Computed electron affinity, ionisation energy and net spin moment per atom of films with (100) faces that contain oxygen

We calculated electron affinity, ionisation energy and net spin moment per atom for 6 films with (100) faces that contain oxygen. The runs used r2SCAN in VASP. Results are in the table.

```
crystal       crystal structure    film  electron affinity (eV)  ionisation energy (eV)  net moment per atom (μB)
NbCrO4(100)               I-4m2   7.7 Å                    4.28                   5.622                     0.500
MnSeO3(100)                Pnma   6.0 Å                    3.72                   5.799                     1.000
Mg4NiO5(100)               C2/m  17.1 Å                    4.35                   4.362                     0.200
FeHO2(100)               Pmn2_1   8.3 Å                    5.27                   5.868                     1.250
NbVO4(100)              P-42_1m   9.4 Å                    5.10                   5.647                     0.333
NaNiO2(100)                C2/m   7.5 Å                    5.56                   5.786                     0.250
```

The net spin moment per atom of FeHO2(100) is the largest in the set (1.250 μB). The net spin moment per atom of Mg4NiO5(100) is the smallest (0.200 μB). Sorting by ionisation energy roughly sorts by net spin moment per atom too. A higher ionisation energy mostly means a larger net spin moment per atom. Compare NaNiO2(100) and NbCrO4(100). Ionisation energy: 5.786 eV and 5.622 eV. Net spin moment per atom: 0.250 μB and 0.500 μB. So NaNiO2(100) has the higher ionisation energy but the smaller net spin moment per atom. MnSeO3(100) and NaNiO2(100) have nearly the same ionisation energy (5.799 eV and 5.786 eV). Their net spin moment per atom differs clearly: 1.000 μB against 0.250 μB.